Exercise: comparing defect formation energy and maximum shift of a host atom across point defects in crystals that contain silver

Here we look at 13 point defects in crystals that contain silver. Their defect formation energy and maximum shift of a host atom were calculated with SevenNet-l3i5, using SevenNet, and are collected in the table.

\begin{tabular}{lrrrr}
\hline
crystal & crystal structure & defect & defect formation energy (eV) & max. shift of a host atom (Å) \\
\hline
Ag & fcc & Ag vacancy, cell of 26 atoms & 0.77 & 0.0 \\
HfAg2WS6 & R3 & Li interstitial, cell of 31 atoms & -1.98 & 0.6 \\
InAg3 & P-3m1 & In vacancy, cell of 35 atoms & 0.22 & 0.1 \\
Ag2F & CdI2 type & F vacancy, cell of 26 atoms & 2.98 & 0.1 \\
AlAg & R-3m & Ag-on-Al antisite, cell of 32 atoms & -0.26 & 0.1 \\
InAgO2 & R-3m & F interstitial, cell of 29 atoms & -1.45 & 0.4 \\
Al6CoCu2Ag & P3m1 & Co-on-Cu antisite (next to 8 Al and 3 Co), cell of 30 atoms & -1.10 & 0.1 \\
AgPd2Sn2 & P3m1 & Pd-on-Ag antisite, cell of 30 atoms & -0.51 & 0.1 \\
Ta2Al5Ag & P4/mmm & Ta-on-Al antisite (next to 8 Al and 4 Ta), cell of 32 atoms & 0.10 & 0.1 \\
InAgSe2O8 & C2/m & O vacancy (site 3 of 3), cell of 35 atoms & 0.90 & 0.5 \\
Al3CoAg2 & P3m1 & Ag vacancy (next to 6 Ag, 3 Al and 3 Co), cell of 23 atoms & 0.59 & 0.3 \\
AgSnSe2 & R-3m & B interstitial, cell of 29 atoms & 1.05 & 1.1 \\
GaAgSn2O6 & R3 & Sn interstitial, cell of 41 atoms & 3.61 & 1.8 \\
\hline
\end{tabular}

In this table, the maximum shift of a host atom and the defect formation energy show no clear relation. The 3 crystals that contain tin have a mean maximum shift of a host atom of 1.0 Å. The others have a mean of 0.2 Å. The defect energies assume that atoms are exchanged with the pure elements, and the defects carry no charge.